## Computed minimum direct gaps for a set of crystals of space group P2

What follows is a table of minimum direct gaps for 10 crystals of space group P2, computed with CP2K at the PBE level. The geometries come from an earlier relaxation with r2SCAN and were kept as they were for the present calculations. The mean atomic mass listed here follows from the formula and is therefore independent of the calculations.

| crystal | mean atomic mass (u) | minimum direct gap (eV) |
|---|---|---|
| SiGe3O8 | 31 | 2.524 |
| HfTiSi2O8 | 34 | 2.728 |
| ZrTiGe2O8 | 34 | 2.755 |
| HfSi2GeO8 | 36 | 3.681 |
| HfSi2SnO8 | 40 | 3.510 |
| ZrHfGe2O8 | 45 | 3.061 |
| ZrHf2SiO8 | 50 | 3.806 |
| Hf2TiGeO8 | 50 | 2.987 |
| ZrHf2TiO8 | 52 | 3.051 |
| ZrHf2GeO8 | 54 | 3.883 |

The minimum direct gap ranges from 2.524 eV for SiGe3O8 up to 3.883 eV for ZrHf2GeO8. A higher mean atomic mass mostly goes together with a larger minimum direct gap in this set, with some exceptions. An example that runs the other way is Hf2TiGeO8, whose mean atomic mass of 50 u is higher than the 36 u of HfSi2GeO8, while its minimum direct gap, 2.987 eV, is smaller than the 3.681 eV found for HfSi2GeO8. Another case of this kind involves ZrHf2TiO8 and HfSi2SnO8. With 52 u, the mean atomic mass of ZrHf2TiO8 is higher than the 40 u found for HfSi2SnO8, and yet the minimum direct gap of ZrHf2TiO8 (3.051 eV) is smaller than that of HfSi2SnO8 (3.510 eV). The mean minimum direct gap is 2.880 eV among the 4 crystals that contain titanium and 3.411 eV among the rest.